Here we give the density, band gap and formation energy for 13 crystals that contain bromine. These are calculated values, obtained with PBE+D3(BJ) in VASP 6.6.1.

| crystal | structure | density (g/cm³) | band gap (eV) | formation energy (eV/atom) |
|---|---|---|---|---|
| WPBr | P-6m2 | 9.186 | 0.000 | 0.1156 |
| Au5HBr4 | I4/mmm | 8.127 | 0.000 | 0.0271 |
| MoPBr | P-6m2 | 6.430 | 0.000 | -0.0736 |
| NbVAs2Br2 | Cm | 6.056 | 0.000 | -0.4202 |
| CuBr2 | C2/m | 5.051 | 0.000 | -0.4577 |
| InSb2Se4Br | C2/m | 5.803 | 0.950 | -0.4627 |
| TaNbBr2N2 | P3m1 | 7.438 | 0.000 | -0.5586 |
| SbBr3 | C2/m | 4.426 | 2.183 | -0.8346 |
| CdBr2 | R-3m | 5.187 | 2.723 | -1.0669 |
| Zn2BrCl3 | P3m1 | 3.961 | 3.213 | -1.1297 |
| ZrBr | R-3m | 5.789 | 0.000 | -1.1777 |
| HfTiBr8 | P2 | 4.667 | 1.734 | -1.5195 |
| Hf2Br3Cl3 | P-62m | 5.145 | 0.000 | -1.6757 |

Of all the crystals in the table, WPBr has the highest density (9.186 g/cm³) and Zn2BrCl3 has the lowest density (3.961 g/cm³). In this set, a higher formation energy generally comes with a higher density, although the relation is not strict.

CuBr2 goes against the trend when set beside ZrBr. Its formation energy is higher, -0.4577 eV/atom against -1.1777 eV/atom, while its density is lower, 5.051 g/cm³ against 5.789 g/cm³. Likewise, SbBr3 has a higher formation energy than Hf2Br3Cl3 (-0.8346 eV/atom and -1.6757 eV/atom), and yet the density is lower for SbBr3, with 4.426 g/cm³ as opposed to 5.145 g/cm³ for Hf2Br3Cl3.